# Table of densities of states near the Fermi level for crystals of four elements

This entry holds the densities of states near the Fermi level of 11 crystals of four elements, as calculated with vdW-DF-cx in VASP. Before these calculations, all structures were relaxed with PBEsol. The mean atomic masses were worked out from the formulas alone.

| crystal | structure | DOS within 0.2 eV of the Fermi level (states/eV per atom) | mean atomic mass (u) |
|---|---|---|---|
| Sc2V2CuPt | P4/mmm | 0.94 | 75.1 |
| CdSnSbI | Pmmn | 0.38 | 119.9 |
| Ca2Si2Te3Se3 | Cm | 0.30 | 75.6 |
| HfTi3Si2Ge2 | Pm | 0.29 | 65.4 |
| Pd2Pt2Si3Ge | Pm | 0.27 | 95.0 |
| CdSnSbBr | Pmmn | 0.27 | 108.2 |
| CoPtIr2Si4 | Pm | 0.25 | 93.8 |
| Sr2Zr2Te3Se3 | Amm2 | 0.20 | 97.7 |
| Ca2Sn2Te3Se3 | Cm | 0.19 | 93.7 |
| GaAuTeSe | R3m | 0.19 | 118.3 |
| Ba2CdTeS6 | I4/m | 0.18 | 70.7 |

- Sc2V2CuPt has the highest density of states near the Fermi level here, at 0.94 states/eV per atom, and Ba2CdTeS6 the lowest, at 0.18 states/eV per atom.
- Across these crystals, the density of states near the Fermi level does not follow the mean atomic mass in any obvious way.
- Taking the 3 crystals that contain platinum separately, their mean density of states near the Fermi level comes to 0.49 states/eV per atom, while the others average 0.25 states/eV per atom.